Results for point defects in crystals that contain boron: maximum atomic spin moment and gap between filled and empty levels

The table lists the maximum atomic spin moment and gap between filled and empty levels of 6 point defects in crystals that contain boron. All values were calculated with PBEsol+D3(BJ) in GPAW. The geometries were not relaxed in these runs. They had been relaxed with r2SCAN before.

| crystal | crystal structure | defect | max. spin moment of an atom (μB) | gap between filled and empty levels (eV) |
|---|---|---|---|---|
| RbMgBO3 | P6_3/mmc | Ge-doped, cell of 36 atoms | 0.19 | 0.822 |
| BN | – | Ge-doped, sheet, cell of 32 atoms | 0.19 | 0.539 |
| AlBN2 | P3m1 | N vacancy (next to 1 B), cell of 35 atoms | 0.10 | 0.494 |
| BPS4 | I-4 | Ge-doped, cell of 30 atoms | 0.14 | 0.097 |
| Al2BP3 | P3m1 | B vacancy, cell of 23 atoms | 0.17 | 0.079 |
| BP | zinc blende | B-on-P antisite, cell of 54 atoms | 0.00 | 0.000 |

Ge-doped RbMgBO3 has the largest gap between filled and empty levels in the table, at 0.822 eV. The B-on-P antisite in BP has the smallest, at 0.000 eV. Crystals with a larger maximum atomic spin moment mostly have a larger gap between filled and empty levels as well. The B vacancy in Al2BP3 and the N vacancy in AlBN2 break the tendency. With 0.17 μB, the maximum atomic spin moment of the B vacancy in Al2BP3 is larger than the 0.10 μB of the N vacancy in AlBN2. Its gap between filled and empty levels, 0.079 eV, is smaller than the 0.494 eV of the N vacancy in AlBN2. The crystals that contain phosphorus number 3. They have a mean gap between filled and empty levels of 0.059 eV. For the rest it is 0.618 eV.